# Computed band gaps of crystals of space group Pmm2 that contain iodine

r2SCAN calculations in VASP 6.6.1 supplied the band gaps of the 6 crystals of space group Pmm2 that contain iodine in the following table. The structures used here come from an earlier relaxation carried out with PBEsol. The mean atomic mass is not a calculated result. It follows directly from the chemical formula.

```
crystal	mean atomic mass (u)	band gap (eV)
CsGeI2Cl	99	0.82
AgAsPI	85	0.00
CaTiAsI	72	0.00
Y2HSe2I	77	0.48
CsGeI2Br	108	0.65
La2HSe2I	94	0.42
```

Sorting the table by mean atomic mass shows the band gap increasing for the most part. An exception is AgAsPI: its mean atomic mass is higher than that of Y2HSe2I (85 u against 77 u), yet its band gap is smaller (0.00 eV against 0.48 eV).